### Results for crystals of space group C2/m: volume per atom and shear modulus

The values below were calculated, not measured. They cover volume per atom and shear modulus for 9 crystals of space group C2/m and were obtained with SevenNet-0 in SevenNet 0.13.0.

```
crystal    volume per atom (Å³)  shear modulus (GPa)
WMo3N4                    10.24                  136
Ta3Nb2C5                  11.33                  132
Hf2TiWC4                  11.39                  114
Mn2NiIr                   11.56                   72
MgGeO3                    11.29                   64
TiO2                      12.22                   54
Cu5Ir                     12.38                   48
Al8Co3                    13.37                   28
Na4CuAuP2                 20.88                   15
```

A tendency showed between shear modulus and volume per atom: as one rose, the other mostly fell. Against this tendency, Hf2TiWC4 had a higher shear modulus than MgGeO3 (114 GPa and 64 GPa) but a larger volume per atom (11.39 Å³ and 11.29 Å³). Of the crystals listed, WMo3N4 had the highest shear modulus, 136 GPa, and Na4CuAuP2 the lowest shear modulus, 15 GPa.